This table collects calculated net spin moments per atom for 9 crystals of space group I4/mmm. The method throughout is PBEsol, and the program is Quantum ESPRESSO. Before these calculations, the structures had been relaxed with another method, PBE. The mean atomic mass listed here follows from the formula alone and is not an output of the calculations.

```
crystal   mean atomic mass (u)  net moment per atom (μB)
Fe2Pd                       73                      1.97
Zr2CrN3                     46                      0.45
Ni2Pt                      104                      0.58
CrN                         33                      0.00
Ni3Pd2                      78                      0.54
CoCu2                       62                      0.56
Fe                          56                      0.00
SrCr2As2                    68                      0.00
SrMnPb2                    139                      0.93
```

The mean atomic mass and the net spin moment per atom tend to go together here. Where the mean atomic mass is higher, the net spin moment per atom is mostly larger as well. Compare Ni2Pt with Fe2Pd: the mean atomic mass of Ni2Pt is higher (104 u against 73 u), while its net spin moment per atom is smaller (0.58 μB against 1.97 μB). This runs against the tendency.